The densities of states near the Fermi level of crystals of space group R3m

Collected here are the densities of states near the Fermi level of 9 crystals of space group R3m, as obtained from LDA calculations in SIESTA 5.4.2. Structural relaxation had already been done with r2SCAN+rVV10, and the calculations use those structures. The mean atomic mass follows from the chemical formula alone and is not a result of the calculations.

```
crystal,DOS within 0.2 eV of the Fermi level (states/eV per atom),mean atomic mass (u)
Si4Ge2SnC3,0.186,41
Sn2C3,0.161,55
GeSn4C3,0.152,73
Si2C3,0.151,18
Si4Ge2PbC3,0.159,50
HfSi4Ge2C3,0.282,47
GePb4C3,0.187,117
Ge2C3,0.124,36
Si4GeC3,0.229,28
```

As far as this table shows, the mean atomic mass cannot be told from the density of states near the Fermi level. It should be kept in mind that such calculations say nothing about whether every one of these crystals can be made. Some exist only on paper.